Results: change in volume per atom and distance to the site's neighbours of point defects in crystals that contain scandium

Calculated values of change in volume per atom and distance to the site's neighbours are given for 12 point defects in crystals that contain scandium. All calculations were carried out in SevenNet at the SevenNet-l3i5 level.

| crystal | crystal structure | defect | change in volume (%) | mean distance to neighbours (Å) |
|---|---|---|---|---|
| LaSc2BiO6 | R3 | 25% Zr | 0.301 | 2.13 |
| Sc3InN4 | I4/mmm | Y-doped, cell of 32 atoms | 1.819 | 2.35 |
| YScAlN3 | P3m1 | C-doped, cell of 24 atoms | 0.799 | 2.20 |
| Sc4In3N7 | C2/m | O-doped, cell of 28 atoms | 0.254 | 2.36 |
| LuScTi2O7 | C2 | 25% V | −0.197 | 1.85 |
| YSc4N5 | I4/mmm | Hf-doped, cell of 50 atoms | −1.138 | 2.23 |
| YSc2N3 | Fmmm | 25% Zr, −2.25% biaxial strain in the (110) plane | 0.596 | 2.29 |
| ScZnInO4 | R3m | N-doped, cell of 28 atoms | 0.157 | 2.07 |
| Sc2AlN3 | P2/m | 4.17% C | 0.412 | 2.20 |
| Sc2InN3 | Immm | Ge-doped, cell of 30 atoms | 4.610 | 2.55 |
| YScO3 | R32 | F-doped, cell of 30 atoms | 1.702 | 2.41 |
| Sc2Ti2O7 | C2/m | 16.7% Pb | 2.701 | 2.41 |

A broad positive relation between distance to the site's neighbours and change in volume per atom is observed: a larger distance to the site's neighbours mostly goes with a larger change in volume per atom. Compare O-doped Sc4In3N7 and C-doped YScAlN3: the distance to the site's neighbours is larger for O-doped Sc4In3N7 (2.36 Å against 2.20 Å), whereas the change in volume per atom of O-doped Sc4In3N7 is smaller (0.254 % against 0.799 %). This does not follow the tendency. The distances to the site's neighbours range from 1.85 Å for LuScTi2O7 with 25% V to 2.55 Å for Ge-doped Sc2InN3.